Calculated minimum direct gaps of crystals that contain indium

This table gives minimum direct gaps for 10 crystals that contain indium. None of these values are measured. They come from LDA calculations carried out in GPAW. Structural relaxation was done beforehand with r2SCAN. The mean atomic mass is included for reference. It is fixed by the formula, not computed.

```json
[
  {"crystal": "GaIn2AsP2 (Cc)", "mean atomic mass (u)": 72.71, "minimum direct gap (eV)": 0.31},
  {"crystal": "GaInN2 (Pna2_1)", "mean atomic mass (u)": 53.14, "minimum direct gap (eV)": 0.68},
  {"crystal": "YGaIn4N6 (P3)", "mean atomic mass (u)": 58.50, "minimum direct gap (eV)": 0.72},
  {"crystal": "AlGaIn2P4 (P-4m2)", "mean atomic mass (u)": 56.28, "minimum direct gap (eV)": 1.11},
  {"crystal": "YSc4InN6 (C2/m)", "mean atomic mass (u)": 38.97, "minimum direct gap (eV)": 1.40},
  {"crystal": "InSb2BrO4 (P4/mmm)", "mean atomic mass (u)": 62.78, "minimum direct gap (eV)": 1.70},
  {"crystal": "GaInO3 (P6_3/mmc)", "mean atomic mass (u)": 46.51, "minimum direct gap (eV)": 1.71},
  {"crystal": "In2Ge2O7 (C2/m)", "mean atomic mass (u)": 44.26, "minimum direct gap (eV)": 2.00},
  {"crystal": "ScInN2 (R-3m)", "mean atomic mass (u)": 46.95, "minimum direct gap (eV)": 2.45},
  {"crystal": "Na3InF6 (Fm-3m)", "mean atomic mass (u)": 29.78, "minimum direct gap (eV)": 4.67}
]
```

Looking at the minimum direct gap column, the largest value is 4.67 eV for Na3InF6 and the smallest is 0.31 eV for GaIn2AsP2. The mean atomic mass and the minimum direct gap tend to move in opposite directions here: a higher mean atomic mass usually comes with a smaller minimum direct gap. Compare InSb2BrO4 with GaInN2. Although InSb2BrO4 has the higher mean atomic mass (62.78 u versus 53.14 u), its minimum direct gap of 1.70 eV is larger than the 0.68 eV of GaInN2. The mean minimum direct gap is 0.91 eV for the 5 crystals that contain gallium and 2.44 eV for all others.

A word of caution: calculations like these cannot show whether all of these crystals can be made, and a few of them exist only on paper.